# Density, formation energy and density of states near the Fermi level of crystals of space group P6_3mc: calculated values

We calculated the density, formation energy and density of states near the Fermi level of 8 crystals of space group P6_3mc with PBE+D3(BJ), running GPAW 26.7.0, and the values are set out in the table below.

```
crystal  density (g/cm³)  formation energy (eV/atom)  DOS within 0.2 eV of the Fermi level (states/eV per atom)
ReTeSe            10.344                        0.06                                                        0.8
SnTeSe             6.623                       −0.10                                                        0.6
ReTeS              9.728                       −0.12                                                        0.8
VPBr               4.935                       −0.43                                                        0.8
NbTeSe             7.105                       −0.64                                                        1.0
NbTeS              6.333                       −0.80                                                        1.1
NbS2               4.678                       −1.15                                                        0.6
TiS2               3.359                       −1.42                                                        0.2
```

In most cases, a crystal with a higher density than another also had a higher formation energy. This did not hold for ReTeS and SnTeSe. The density of ReTeS was higher (9.728 g/cm³ against 6.623 g/cm³), while its formation energy was lower (−0.12 eV/atom against −0.10 eV/atom).

Of all the crystals listed, ReTeSe had the highest density and TiS2 the lowest. The mean density was 8.027 g/cm³ for the 5 crystals that contain tellurium and 4.324 g/cm³ for the others.